# Table of maximum atomic spin moments for crystals that contain cobalt

Below you find the maximum atomic spin moments of 12 crystals that contain cobalt. None of these values were measured. They were calculated with r2SCAN-L in VASP 6.6.1. Keep in mind how the structures were prepared. They were relaxed earlier with PBEsol. The column with the mean atomic mass needs no calculation. You can get it from the formula alone.

\begin{tabular}{lrr}
\hline
crystal & mean atomic mass (u) & max. spin moment of an atom (μB) \\
\hline
CoCuPdPt (Pmmm) & 106 & 2.05 \\
ZnFeCo2 (Heusler) & 60 & 2.64 \\
ZnFe2Co4Si (P4/nmm) & 55 & 2.75 \\
Ga2Fe4Co (R-3m) & 60 & 2.31 \\
In2Fe4Co (R-3m) & 73 & 2.53 \\
CoAg (R-3m) & 83 & 1.84 \\
MnFe3Co2 (P-3m1) & 57 & 2.65 \\
CoPd3 (P6\_3/mmc) & 95 & 2.13 \\
FeCo2Si (Heusler) & 50 & 2.86 \\
Co5Pd3 (Amm2) & 77 & 1.92 \\
Mn2Fe3Co (P-3m1) & 56 & 2.18 \\
FeCo (CsCl type) & 57 & 2.81 \\
\hline
\end{tabular}

Which crystal has the largest maximum atomic spin moment? The answer is FeCo2Si, with 2.86 μB. The smallest maximum atomic spin moment is found for CoAg, with 1.84 μB. A pattern appears when we sort by mean atomic mass. As the mean atomic mass becomes higher, the maximum atomic spin moment mostly becomes smaller. Some crystals may break the pattern. Be careful with this trend. For ZnFeCo2, the mean atomic mass is 60 u and the maximum atomic spin moment is 2.64 μB. For Mn2Fe3Co, the mean atomic mass is 56 u and the maximum atomic spin moment is 2.18 μB. Here the higher mean atomic mass comes with a maximum atomic spin moment that is larger.